The table lists the elastic constant C44, volume per atom and minimum optical phonon frequency of 11 crystals of space group P3m1, all calculated with PET-OMat-S in UPET.

| crystal | C44 (GPa) | volume per atom (Å³) | min. optical phonon at Γ (cm⁻¹) |
|---|---|---|---|
| HfTaVC3 | 205.71 | 10.89 | 108 |
| Co5Ir5Ru2 | 99.82 | 13.07 | 32 |
| CoPdPt | 62.57 | 14.18 | 74 |
| CuAg2Ru | 31.79 | 15.24 | 51 |
| GaCuAg | 21.09 | 15.56 | 60 |
| Ta2CoCuSn2 | 66.81 | 17.09 | 97 |
| Mg2Zn4SeS5 | 21.45 | 21.73 | 36 |
| ZnCdHgS3 | 18.03 | 24.35 | 29 |
| Zn2Hg2TeS3 | 14.77 | 25.55 | 14 |
| Ge2SnTe2Se | 21.21 | 28.52 | 43 |
| Zn2HgTe2Se | 3.97 | 29.87 | 13 |

The calculated elastic constant C44 was highest for HfTaVC3 (205.71 GPa) and lowest for Zn2HgTe2Se (3.97 GPa). Crystals with a higher elastic constant C44 mostly had a smaller volume per atom.

Ta2CoCuSn2 and CuAg2Ru went against this. With an elastic constant C44 of 66.81 GPa, Ta2CoCuSn2 exceeded CuAg2Ru, at 31.79 GPa, yet the volume per atom of Ta2CoCuSn2 was 17.09 Å³ and thus larger than the 15.24 Å³ of CuAg2Ru. For GaCuAg the elastic constant C44 was 21.09 GPa and the volume per atom 15.56 Å³. For Ge2SnTe2Se the elastic constant C44 was almost the same, 21.21 GPa, while the volume per atom was clearly different, 28.52 Å³. A mean elastic constant C44 of 14.55 GPa was found for the 4 crystals that contain zinc, compared with 72.71 GPa for the remaining ones.